The table lists the calculated distance to the site's neighbours and density of states near the Fermi level of 15 point defects in crystals that contain niobium, obtained at the r2SCAN level with VASP.

```
crystal      crystal structure                      defect  mean distance to neighbours (Å)  DOS within 0.4 eV of the Fermi level (states/eV per atom)
NbCrO4                   I-4m2                        5% N                             1.93                                                       0.24
TaNb4N5                   Amm2                       10% C                             2.23                                                       0.26
Nb3B2                   P4/mbm   W-doped, cell of 30 atoms                             2.45                                                       0.28
Hf4NbN5                   R-3m                    8.33% Ta                             2.28                                                       0.28
NbSi2                   P6_222                    16.7% Ta                             2.71                                                       0.30
Ti2Ta2NbC5                 R3m                       25% W                             2.19                                                       0.32
NbO                      Pm-3m  Sb-doped, cell of 24 atoms                             2.26                                                       0.33
TaNbN                     P31m   C-doped, cell of 27 atoms                             2.16                                                       0.35
TaNb2Al12Mo               Pmmm                    8.33% Ge                             2.83                                                       0.37
Nb2PC                 P6_3/mmc   O-doped, cell of 32 atoms                             2.32                                                       0.39
Nb2AsP                      Cm                    16.7% Hf                             2.64                                                       0.46
NbVCO                      R3m                     14.3% P                             2.40                                                       0.48
Nb3Sb                    Pm-3n  Zr-doped, cell of 32 atoms                             3.09                                                       0.76
NbRu3               Cu3Au type                    11.1% Zr                             2.79                                                       1.08
Nb6AlGa                   Pm-3  Zn-doped, cell of 32 atoms                             2.90                                                       1.17
```

Among these crystals, Zn-doped Nb6AlGa had the highest density of states near the Fermi level, at 1.17 states/eV per atom, and NbCrO4 with 5% N the lowest, at 0.24 states/eV per atom. The distance to the site's neighbours and the density of states near the Fermi level tended to go up together in this table. A counterexample came from W-doped Nb3B2 and C-doped TaNbN: with 2.45 Å the distance to the site's neighbours of W-doped Nb3B2 was larger than the 2.16 Å of C-doped TaNbN, but its density of states near the Fermi level of 0.28 states/eV per atom was lower than 0.35 states/eV per atom. TaNb2Al12Mo with 8.33% Ge and NbRu3 with 11.1% Zr had nearly the same distance to the site's neighbours, 2.83 Å and 2.79 Å, but clearly different densities of states near the Fermi level: 0.37 states/eV per atom and 1.08 states/eV per atom.